The band gap, ionisation energy and surface energy of films that contain sulfur from calculations

This table gives calculated band gap, ionisation energy and surface energy for 10 films that contain sulfur. All values come from PBE calculations that we run in VASP 6.6.1.

```
crystal            crystal structure    film  band gap (eV)  ionisation energy (eV)  surface energy (J/m²)
NaLiAl2S4(11-20)                P3m1   3.8 Å           3.12                     6.1                   0.01
Ge5Te3SeS(010)                    Cm   4.1 Å           0.89                     4.9                   0.16
PbSnS2(110)                   Pmc2_1  14.8 Å           1.25                     4.8                   0.19
Cd3HgSe2S2(010)                   Cm  10.8 Å           1.16                     5.7                   0.22
Cd2SeS(11-20)                   P3m1   6.4 Å           1.83                     5.9                   0.28
MgZn4Se4S(11-20)                 R3m   8.1 Å           2.09                     5.9                   0.32
Ca2Zn2SeS3(11-20)               P3m1   6.3 Å           2.40                     5.2                   0.34
Mg3Zn3Se5S(010)                   Cm  12.3 Å           2.13                     6.0                   0.35
Zn2Cd3S5(010)                     Cm   6.0 Å           1.94                     5.9                   0.38
Rh2S3(0001)                     R-3c   7.9 Å           0.21                     5.1                   0.96
```

Most crystals follow one pattern here: the higher the ionisation energy, the larger the band gap. Compared with Ca2Zn2SeS3(11-20), Cd2SeS(11-20) goes against the trend. It has a higher ionisation energy, 5.9 eV instead of 5.2 eV, and still its band gap of 1.83 eV is smaller than the 2.40 eV of Ca2Zn2SeS3(11-20).

The mean band gap is 2.14 eV for the 4 crystals that contain zinc, compared with 1.41 eV for the rest of the table. The largest band gap we find is that of NaLiAl2S4(11-20), 3.12 eV, and the smallest band gap is that of Rh2S3(0001), 0.21 eV.